The elastic constant C12, formation energy and shear modulus given below for 6 crystals that contain tantalum come from calculations with PBE in VASP.

| crystal | C12 (GPa) | formation energy (eV/atom) | shear modulus (GPa) |
|---|---|---|---|
| LaTaSi2O8 (I-4m2) | 47.1 | −2.8478 | 68.15 |
| Li2TaCo3O8 (R-3m) | 99.6 | −1.7479 | 63.76 |
| TaZnO3 (cubic perovskite) | 102.0 | −1.9201 | 64.77 |
| Ta3Sb (Pm-3n) | 103.3 | −0.0889 | 83.37 |
| Ta6CN2 (P312) | 173.4 | −0.8403 | 151.76 |
| HfTa2C3 (I4/mmm) | 205.6 | −0.7811 | 212.00 |

There is a general tendency for the formation energy to be higher where the elastic constant C12 is higher. TaZnO3 and Li2TaCo3O8 run against this tendency. Although the elastic constant C12 of TaZnO3 is higher, 102.0 GPa as against 99.6 GPa, its formation energy (−1.9201 eV/atom) is lower than that of Li2TaCo3O8 (−1.7479 eV/atom). Taken as a group, the 3 crystals that contain oxygen average −2.1719 eV/atom in formation energy, against −0.5701 eV/atom for all other entries.